Calculated lattice parameter a, density of states near the Fermi level, elastic constant C12 and transverse speed of sound of crystals with the fluorite structure

We calculate the lattice parameter a, density of states near the Fermi level, elastic constant C12 and transverse speed of sound of 10 crystals with the fluorite structure. We use PBE and run the calculations in VASP. The table below shows the results.

| crystal | a (Å) | DOS within 0.2 eV of the Fermi level (states/eV per atom) | C12 (GPa) | transverse speed of sound (km/s) |
|---|---|---|---|---|
| LuH2 | 5.02 | 0.20 | 63.17 | 2.6 |
| AuBi2 | 7.08 | 0.27 | 53.89 | 0.8 |
| NiSi2 | 5.44 | 0.30 | 126.17 | 3.2 |
| NiAs2 | 5.87 | 0.32 | 85.97 | 2.1 |
| LaH2 | 5.66 | 0.33 | 48.91 | 2.6 |
| NbH2 | 4.56 | 0.34 | 132.24 | 3.5 |
| PtSn2 | 6.55 | 0.36 | 70.63 | 1.5 |
| VH2 | 4.21 | 0.48 | 117.22 | 4.4 |
| CrH2 | 4.11 | 0.56 | 103.24 | 4.4 |
| TiAl2 | 6.21 | 0.67 | 65.70 | 1.7 |

The table shows a trend. The transverse speed of sound is usually lower in crystals whose lattice parameter a is larger. An exception is NiSi2 against LuH2. Its lattice parameter a is larger (5.44 Å against 5.02 Å), yet its transverse speed of sound is higher (3.2 km/s against 2.6 km/s). The mean transverse speed of sound is 3.5 km/s for the 5 crystals that contain hydrogen and 1.9 km/s for all others.